Results for crystals of space group P3m1: minimum optical phonon frequency and mean nearest-neighbour distance

We ran PBE calculations in GPAW for 11 crystals of space group P3m1. The table gives the resulting minimum optical phonon frequency and mean nearest-neighbour distance for each of them.

```
crystal	min. optical phonon at Γ (cm⁻¹)	mean nearest-neighbour distance (Å)
MgSnN2	128	2.06
CaGaSiH	145	2.11
In2CS	66	2.30
ZnHgS2	40	2.44
MnCdSe2	40	2.58
ZnCd3Te2Se2	24	2.68
GaAlSb2	43	2.69
Zn3HgTe4	23	2.69
In3SbAs2	33	2.70
GaInSb2	33	2.76
Pb2TeSe	30	3.02
```

In most cases, the crystal with the larger mean nearest-neighbour distance has the lower minimum optical phonon frequency. In3SbAs2 and ZnCd3Te2Se2 go against this tendency. With a mean nearest-neighbour distance of 2.70 Å, In3SbAs2 is above ZnCd3Te2Se2 (2.68 Å), while the minimum optical phonon frequency of In3SbAs2, 33 cm⁻¹, is higher than that of ZnCd3Te2Se2, 24 cm⁻¹.